**Point defects in crystals that contain germanium compared by maximum shift of a host atom and defect formation energy**

Calculations with PBEsol in GPAW supplied the maximum shift of a host atom and defect formation energy shown for the 9 point defects in crystals that contain germanium in this table.

```
crystal	crystal structure	defect	max. shift of a host atom (Å)	defect formation energy (eV)
Si3Ge2C	P3m1	C vacancy, cell of 23 atoms	1.289	-1.358
HfGeO4	Cmmm	H interstitial, cell of 25 atoms	0.230	0.465
Ge	P6_3/mmc	Cu interstitial, cell of 33 atoms	0.038	1.523
GeSnTeS	R3m	Te vacancy, cell of 27 atoms	0.580	1.947
TiPtGe	I-4m2	Ge interstitial, +0.8% biaxial strain in the (001) plane, cell of 25 atoms	2.274	1.990
Al2Ga2PdGe	R3m	Ge-on-Pd antisite, cell of 24 atoms	0.167	2.297
Si3Ge2	Imm2	Ge vacancy (next to 4 Ge), cell of 29 atoms	0.411	2.704
Si4GeC3	P-43m	Ge interstitial, cell of 33 atoms	1.746	2.862
ZrHf2GeO8	I-42m	Hf interstitial, cell of 25 atoms	0.570	3.206
```

At 2.274 Å, the maximum shift of a host atom of the Ge interstitial in TiPtGe is the largest listed, whereas that of the Cu interstitial in Ge, at 0.038 Å, is the smallest. Plotted against each other, the defect formation energy and the maximum shift of a host atom of these crystals scatter without a clear trend.

Defects here carry no charge, and their energies are taken relative to the pure elements with which atoms are exchanged.